## Computed values of density, mean nearest-neighbour distance and formation energy for crystals of three elements

The following table holds calculated density, mean nearest-neighbour distance and formation energy for 10 crystals of three elements. The calculations used MACE-MPA-0 and were run in MACE. Only the mean atomic mass comes from the formula. It is not an outcome of the calculations.

\begin{tabular}{lrrrrr}
\hline
crystal & structure & density (g/cm³) & mean nearest-neighbour distance (Å) & formation energy (eV/atom) & mean atomic mass (u) \\
\hline
TaWN2 & Imm2 & 15.77 & 2.17 & -0.66 & 98.20 \\
Ge5Te2Se3 & R-3m & 5.84 & 2.87 & -0.17 & 85.53 \\
MnFe4Pd5 & P2/m & 9.45 & 2.68 & -0.07 & 81.04 \\
Zr2InC & P6\_3/mmc & 6.99 & 2.52 & -0.74 & 77.32 \\
Hf2SnO6 & Immm & 9.60 & 2.20 & -2.96 & 63.52 \\
ZrHf3O8 & I-42m & 9.16 & 2.06 & -3.64 & 62.89 \\
TiNbSi2 & Cmmm & 5.39 & 2.58 & -0.43 & 49.24 \\
NiPdSi4 & R-3m & 5.15 & 2.40 & -0.25 & 46.24 \\
Ca2HfO4 & Pbam & 5.69 & 2.18 & -3.42 & 46.09 \\
Ti2N2O & Cmc2\_1 & 2.75 & 1.87 & -1.91 & 27.95 \\
\hline
\end{tabular}

With -0.07 eV/atom, MnFe4Pd5 has the highest formation energy of all, while the formation energy of ZrHf3O8, -3.64 eV/atom, is the lowest in the table. On the whole, a higher formation energy goes with a larger mean nearest-neighbour distance. The tendency does not hold for TaWN2 and Hf2SnO6. Although TaWN2 has a higher formation energy (-0.66 eV/atom, compared with -2.96 eV/atom), its mean nearest-neighbour distance is smaller: 2.17 Å against 2.20 Å. The 3 crystals that contain hafnium have a mean formation energy of -3.34 eV/atom, the others one of -0.60 eV/atom.